Below are calculated values of formation energy and mean nearest-neighbour distance for 7 crystals of space group Pma2. The calculations used PET-OMat-S in UPET.

| crystal | formation energy (eV/atom) | mean nearest-neighbour distance (Å) |
|---|---|---|
| Fe2CoNiB2 | −0.2570 | 2.132 |
| Fe2CoPtB2 | −0.1791 | 2.163 |
| Fe2CoPdB2 | −0.1460 | 2.171 |
| TaNbCN | −0.8162 | 2.223 |
| YNiIr | −0.6608 | 2.710 |
| HfZnCd | −0.0223 | 2.786 |
| Ga2Tl2Te3Se | −0.4218 | 2.815 |

These data show no clear trend of mean nearest-neighbour distance with formation energy.